Calculations with HSE06 in the unnamed code give the minimum direct gap, mean nearest-neighbour distance and effective electron mass of the 10 crystals that contain indium collected in the table.

```
crystal    structure  minimum direct gap (eV)  mean nearest-neighbour distance (Å)  electron mass (mₑ)
La2ScInO6       C2/m                     5.87                               2.1446                0.96
LuIn3C3     P6_3/mmc                     0.99                               2.2958                0.11
La2ScInO6     P2_1/c                     5.24                               2.1703                0.55
AlInAsP         P3m1                     1.60                               2.4794                0.14
GaIn2AsP2         Cm                     1.20                               2.4536                0.08
YIn3C3      P6_3/mmc                     1.10                               2.3093                0.12
AlIn2AsP2         Cm                     1.71                               2.4503                0.11
ScAlIn2O6       C2/m                     3.24                               1.9576                0.33
ScIn3C3     P6_3/mmc                     1.11                               2.2687                0.14
ScInB2O6         R-3                     6.30                               1.5288                0.66
```

The minimum direct gap ranges from 0.99 eV for LuIn3C3 to 6.30 eV for ScInB2O6. As a rule, though not always, the crystals whose effective electron mass is larger are also those whose minimum direct gap is larger.

The tendency has exceptions. One is ScIn3C3, which has a larger effective electron mass than AlIn2AsP2 (0.14 mₑ against 0.11 mₑ) but a minimum direct gap of 1.11 eV, smaller than the 1.71 eV of AlIn2AsP2. The mean minimum direct gap is 5.16 eV for the 4 crystals that contain oxygen and 1.29 eV for the rest of the table.